The mean nearest-neighbour distance and minimum optical phonon frequency of 14 crystals of space group I4/mmm that contain gallium are given below. Each value is a calculated result. The calculations used PET-OMat-S in UPET.

```
crystal   mean nearest-neighbour distance (Å)  min. optical phonon at Γ (cm⁻¹)
ZrGa2Fe2                               2.5267                              111
Ga2Fe9Ge                               2.4755                               92
LaMn4Ga8                               2.6651                               91
LuGa2Ni2                               2.5023                               87
AlGa2Fe9                               2.4849                               87
ThGa2Ru2                               2.6289                               74
CeGa2Co2                               2.5279                               73
Ga4Ni                                  2.4560                               68
SrLi2Ga2                               2.7306                               56
AlGa3                                  2.9405                               53
NaGa4                                  2.7277                               52
GdGa8Ru4                               2.6546                              -43
Ga2InN3                                2.1088                             -156
Y2Ga3N5                                2.0523                             -301
```

Of all crystals here, AlGa3 has the largest mean nearest-neighbour distance. Its value is 2.9405 Å. The smallest mean nearest-neighbour distance is that of Y2Ga3N5, at 2.0523 Å. The mean nearest-neighbour distance does not follow the minimum optical phonon frequency in any clear way here.

In the phonon table, imaginary frequencies appear with a minus sign. Where one appears, the structure is not stable in this form.